## Computed defect formation energy and maximum shift of a host atom for hydrogen interstitials

Using PBEsol in GPAW, we calculated the defect formation energy and maximum shift of a host atom of 14 hydrogen interstitials, and the results are listed below.

```
crystal,crystal structure,defect,defect formation energy (eV),max. shift of a host atom (Å)
Nb3Ge,Pm-3n,"H interstitial, cell of 33 atoms",-0.42,0.075
Ta2Si,I4/mcm,"H interstitial, cell of 25 atoms",-0.10,0.048
Ge3C,P3m1,"H interstitial, cell of 37 atoms",-0.07,0.627
BAsC2,Pmm2,"H interstitial, +1% biaxial strain in the (100) plane, cell of 33 atoms",-0.07,0.558
TiNiGe,Pnma,"H interstitial, cell of 25 atoms",0.06,0.088
MoSiGe,Pnma,"H interstitial, cell of 25 atoms",0.59,0.191
Au,fcc,"H interstitial, cell of 28 atoms",0.61,0.094
YAs,rock salt,"H interstitial, cell of 33 atoms",0.67,0.092
Ge3Te2S,Cm,"H interstitial, cell of 25 atoms",0.95,1.121
Si2Ge,Imm2,"H interstitial, cell of 31 atoms",1.41,0.475
BaHCl,P4/nmm,"H interstitial, cell of 25 atoms",1.64,0.234
B3SbAsP,P3m1,"H interstitial, cell of 25 atoms",1.85,0.343
RbBr,rock salt,"H interstitial, cell of 33 atoms",2.16,0.004
B2AsP,P-4m2,"H interstitial, cell of 33 atoms",2.23,0.479
```

The largest maximum shift of a host atom in the table belongs to the H interstitial in Ge3Te2S (1.121 Å). The smallest maximum shift of a host atom belongs to the H interstitial in RbBr (0.004 Å). For these crystals, maximum shift of a host atom and defect formation energy do not follow each other in any clear way.

The defects here carry no charge. Energies are given for atoms exchanged with the pure elements.